Point defects in crystals that contain nitrogen and their change in volume per atom, maximum gap near the Fermi level and distance to the site's neighbours

This table covers 11 point defects in crystals that contain nitrogen. It shows the change in volume per atom, maximum gap near the Fermi level and distance to the site's neighbours of each. The values were computed with PBEsol, using VASP.

| crystal | crystal structure | defect | change in volume (%) | max. gap near the Fermi level (eV) | mean distance to neighbours (Å) |
|---|---|---|---|---|---|
| ScAlGaN3 | I4mm | 16.7% S, −2% biaxial strain in the (001) plane | 18.530 | 0.5 | 2.46 |
| YInN2 | Cmmm | 6.25% C | 0.689 | 0.8 | 2.38 |
| YScIn2N4 | Pm | 12.5% C | 1.371 | 0.6 | 2.35 |
| SiGe4SnN8 | Pm | 6.25% S | 4.533 | 1.5 | 2.33 |
| ScInN2 | R-3m | 25% Zr, +1.2% biaxial strain in the (0001) plane | 1.313 | 1.7 | 2.26 |
| Si2Ge3SnN8 | Imm2 | Bi-doped, cell of 28 atoms | 6.641 | 0.6 | 2.24 |
| GaIn3N4 | P-42m | 8.33% Pb, +0.75% biaxial strain in the (001) plane | 1.064 | 0.4 | 2.22 |
| Sc5GaN6 | C2/m | Zr-doped, cell of 36 atoms | 0.248 | 0.3 | 2.21 |
| Ga2InN3 | P3m1 | Zn-doped, cell of 36 atoms | 0.191 | 0.4 | 2.05 |
| AlN | wurtzite | Ge-doped, cell of 36 atoms | 1.587 | 3.3 | 2.00 |
| LaBN2 | P-1 | O-doped, cell of 24 atoms | -0.175 | 1.9 | 1.41 |

In this table, the distance to the site's neighbours and the maximum gap near the Fermi level show no clear relation. Ge-doped AlN has the largest maximum gap near the Fermi level in the table, at 3.3 eV. Zr-doped Sc5GaN6 has the smallest, at 0.3 eV. Consider the 4 crystals that contain gallium. On average their maximum gap near the Fermi level is 0.4 eV. The other crystals average 1.5 eV. The distance to the site's neighbours hardly differs between ScInN2 with 25% Zr and GaIn3N4 with 8.33% Pb. It is 2.26 Å and 2.22 Å. The maximum gap near the Fermi level is clearly different, at 1.7 eV and 0.4 eV.